The table below lists the electron affinity and minimum direct gap of 9 films with (0001) faces. I calculated all values with HSEsol in VASP 6.6.1. For the structures themselves I relied on a prior relaxation with PBE.

| crystal | crystal structure | film | electron affinity (eV) | minimum direct gap (eV) |
|---|---|---|---|---|
| Rh2S3(0001) | R-3c | 7.9 Å | 4.944 | 1.13 |
| TlMo3Te3(0001) | P6_3/m | 9.2 Å | 4.378 | 0.48 |
| Cu3AgO2(0001) | – | 12 Å, O at the surface | 4.295 | 2.08 |
| Ge4H(0001) | – | 13 Å, H-capped, H at the surface | 4.133 | 0.55 |
| Cu6Ag2SO3(0001) | – | 12 Å, S at the surface | 4.118 | 2.22 |
| Ge(0001) | P6_3/mmc | 13.3 Å, H-capped | 4.074 | 0.71 |
| Cu6Ag2SeO3(0001) | – | 12 Å, Se at the surface | 3.890 | 2.18 |
| Si3N4(0001) | P6_3/m | 7.3 Å | 3.514 | 3.15 |
| MgSnO3(0001) | – | 10 Å, Mg at the surface | 2.907 | 4.59 |

Crystals with a larger minimum direct gap mostly have a smaller electron affinity. Compare Rh2S3(0001) with Ge4H(0001). Although Rh2S3(0001) has the larger minimum direct gap, 1.13 eV against 0.55 eV, its electron affinity of 4.944 eV is larger than that of Ge4H(0001), 4.133 eV. Of all the crystals here, MgSnO3(0001) has the largest minimum direct gap (4.59 eV), while TlMo3Te3(0001) has the smallest (0.48 eV).